Maximum atomic spin moment, gap between filled and empty levels and substitution energy of silver-doped crystals that contain nitrogen

The maximum atomic spin moment, gap between filled and empty levels and substitution energy of 7 silver-doped crystals that contain nitrogen were calculated with r2SCAN in VASP and are tabulated below.

| crystal | crystal structure | defect | max. spin moment of an atom (μB) | gap between filled and empty levels (eV) | substitution energy (eV) |
|---|---|---|---|---|---|
| Si3N4 | P6_3/m | Ag-doped, cell of 42 atoms | 0.68 | 0.25 | 10.475 |
| Mg3MoN4 | Pmn2_1 | Ag-doped, cell of 32 atoms | 0.24 | 0.32 | 4.929 |
| ZnSiN2 | Pna2_1 | Ag-doped, cell of 32 atoms | 0.27 | 0.05 | 3.744 |
| ZnGeN2 | Pna2_1 | Ag-doped, cell of 32 atoms | 0.27 | 0.00 | 3.784 |
| GaN | zinc blende | Ag-doped, cell of 32 atoms | 0.39 | 0.00 | 5.934 |
| MgCN2 | R-3m | Ag-doped, cell of 64 atoms | 0.28 | 0.00 | 5.558 |
| InN | wurtzite | Ag-doped, cell of 36 atoms | 0.39 | 0.00 | 4.524 |

The highest substitution energy, 10.475 eV, belongs to Ag-doped Si3N4, the lowest, 3.744 eV, to Ag-doped ZnSiN2. The maximum atomic spin moment broadly follows the substitution energy: crystals whose substitution energy is higher mostly have a larger maximum atomic spin moment. Although the substitution energy of Ag-doped Mg3MoN4 is higher than that of Ag-doped ZnSiN2 (4.929 eV against 3.744 eV), its maximum atomic spin moment is smaller (0.24 μB against 0.27 μB). The energies refer to neutral defects and to the exchange of atoms with the pure elements.